## Table of minimum direct gap, volume per atom, Young's modulus and bulk modulus for crystals that contain strontium

This table holds calculated minimum direct gap, volume per atom, Young's modulus and bulk modulus for 9 crystals that contain strontium. I ran the calculations in VASP 6.6.1 at the PBEsol level.

```
crystal     structure  minimum direct gap (eV)  volume per atom (Å³)  Young's modulus (GPa)  bulk modulus (GPa)
BaSrZrTiO6       Pmmm                     2.39                 13.31                    254              171.39
Sr2HfSnO6        P4/m                     3.95                 13.39                    241              160.82
SrCd3F8         Pm-3m                     3.45                 13.79                     81               99.11
BaSrZr2O6        Pmm2                     3.46                 14.44                    214              155.20
BaSrCu4O4       I-4m2                     1.59                 15.40                     67               79.78
Sr6TiO8         Fm-3m                     3.34                 16.56                    152               97.69
Sr2SiCN4         C2/m                     1.65                 17.68                     45               43.34
BaSr2O3         P-3m1                     2.65                 18.11                    127               87.28
BaSrNF            R3m                     1.51                 20.59                     62               55.36
```

The volume per atom ranges from 13.31 Å³ for BaSrZrTiO6 to 20.59 Å³ for BaSrNF. In most pairs of crystals, the one with the higher bulk modulus has the smaller volume per atom. One deviation concerns BaSrZr2O6 and SrCd3F8: with 155.20 GPa against 99.11 GPa, BaSrZr2O6 has the higher bulk modulus, yet its volume per atom, 14.44 Å³, is larger than the 13.79 Å³ of SrCd3F8. For the crystals that contain oxygen, 6 in all, the volume per atom averages 15.20 Å³, while the others average 17.35 Å³.